The density and volume per atom given here for 11 crystals of space group P3m1 that contain carbon came from PET-OMat-S calculations run in UPET 0.3.1. The mean atomic mass in the table was not a result of the calculations but followed from the formula.

```
crystal,density (g/cm³),mean atomic mass (u),volume per atom (Å³)
Ta3Al2Mo3C4,10.0,77.7,12.934
NbSi2SnC2,5.3,48.6,15.142
TiNbCN,6.4,41.7,10.898
HfMoC,11.2,95.5,14.184
HfCrC,10.3,80.8,12.983
VSi4SnC4,4.2,33.0,13.039
Ge3Sn2C3,6.1,61.4,16.669
GeSn6C5,6.4,70.4,18.168
HfWC,14.7,124.8,14.135
TaWC2,11.9,97.2,13.570
SiC5,3.3,14.7,7.291
```

A higher density tended to go with a higher mean atomic mass in this table. TiNbCN and Ge3Sn2C3 did not fit this. The density of TiNbCN was higher (6.4 g/cm³ against 6.1 g/cm³), but its mean atomic mass, 41.7 u, was lower than the 61.4 u of Ge3Sn2C3. Ge3Sn2C3 is the less dense of the two although its atoms are heavier. The reason is that they take up more room, with a volume per atom of 16.669 Å³ against 10.898 Å³ for TiNbCN. For the series HfCrC 10.3 g/cm³, HfMoC 11.2 g/cm³, HfWC 14.7 g/cm³, where one element was replaced by the next heavier one in its group each time, the density rose throughout. Of all entries, HfWC had the highest density, at 14.7 g/cm³, and SiC5 the lowest, at 3.3 g/cm³.